### Density of states near the Fermi level and degree of spin polarisation near the Fermi level for a set of crystals that contain cobalt

This file holds density of states near the Fermi level and degree of spin polarisation near the Fermi level for 11 crystals that contain cobalt. The values come from r2SCAN calculations run in VASP. Structure relaxation was done with PBE prior to the calculations listed here. Unlike the other values, the mean atomic mass does not come from the calculations. It is fixed by the formula.

```
crystal              DOS within 0.2 eV of the Fermi level (states/eV per atom)  degree of spin polarisation (%)  mean atomic mass (u)
CoNi2Ru (Cc)                                                              1.06                               41                 69.35
CoPdPt (P3m1)                                                             0.92                               66                120.14
Co2SeI2O (P4mm)                                                           0.89                                4                 77.77
Co3Cu2 (P3m1)                                                             0.63                               56                 60.78
Co2Ni2PtSi3 (Pm)                                                          0.52                               16                 64.32
CoCu (WC type)                                                            0.51                               44                 61.24
La2TiCoO6 (Fm-3m)                                                         0.48                              100                 48.06
Hf2CoNi3Si4 (P-4m2)                                                       0.47                                1                 70.43
TaCo6W (P-6m2)                                                            0.44                               30                 89.80
Co3Pd3Si2Ge (P-6)                                                         0.41                               58                 69.43
CoSe2 (Pnnm)                                                              0.28                               99                 72.29
```

The mean atomic mass does not follow the degree of spin polarisation near the Fermi level in any clear way in these data. La2TiCoO6 has the highest degree of spin polarisation near the Fermi level in the table, 100 %. Hf2CoNi3Si4 has the lowest degree of spin polarisation near the Fermi level, 1 %. Of the crystals listed, 3 contain nickel. On average their degree of spin polarisation near the Fermi level is 19 %. The other crystals average 57 %.